### Crystals of space group P4/mmm and their density of states near the Fermi level, maximum atomic spin moment and degree of spin polarisation near the Fermi level

This section reports the density of states near the Fermi level, maximum atomic spin moment and degree of spin polarisation near the Fermi level of 14 crystals of space group P4/mmm. The values were computed at the r2SCAN level using VASP 6.6.1. Each crystal structure had first been relaxed using PBEsol. The mean atomic mass is determined by the formula and does not depend on the calculations.

| crystal | DOS within 0.2 eV of the Fermi level (states/eV per atom) | max. spin moment of an atom (μB) | mean atomic mass (u) | degree of spin polarisation (%) |
|---|---|---|---|---|
| Sr2CrCuO4 | 0.31 | 3.35 | 44.3 | 77.3 |
| CoPd | 0.78 | 2.12 | 82.7 | 67.4 |
| Ba2TaFeO6 | 0.14 | 3.96 | 60.7 | 67.4 |
| CoNi6Cu | 0.89 | 2.02 | 59.3 | 65.9 |
| NiPt | 1.00 | 0.89 | 126.9 | 61.5 |
| FeNi6Sb | 0.67 | 3.21 | 66.2 | 54.3 |
| Fe4Co3Rh | 0.51 | 3.09 | 62.9 | 49.4 |
| FeCu | 0.48 | 2.77 | 59.7 | 43.1 |
| Fe6CoGe | 0.60 | 2.61 | 58.3 | 42.3 |
| Ta4Co4NiRu | 0.59 | 1.64 | 111.9 | 25.3 |
| Co2NiPt4Ir | 0.71 | 2.12 | 143.6 | 23.8 |
| Zn2FeW | 0.41 | 2.84 | 92.6 | 21.4 |
| La2ScFeO6 | 0.17 | 3.71 | 47.5 | 16.6 |
| VCo4Ru5 | 1.10 | 2.03 | 79.2 | 4.5 |

Where the maximum atomic spin moment is larger, the density of states near the Fermi level is mostly lower. The tendency does not hold for CoPd and Ta4Co4NiRu. Of the two, CoPd has the larger maximum atomic spin moment, at 2.12 μB compared with 1.64 μB. Its density of states near the Fermi level, however, is higher: 0.78 states/eV per atom compared with 0.59 states/eV per atom.

Averaged over the 3 crystals that contain oxygen, the maximum atomic spin moment is 3.67 μB. The remaining crystals average 2.30 μB. The maximum atomic spin moment ranges from 0.89 μB for NiPt to 3.96 μB for Ba2TaFeO6.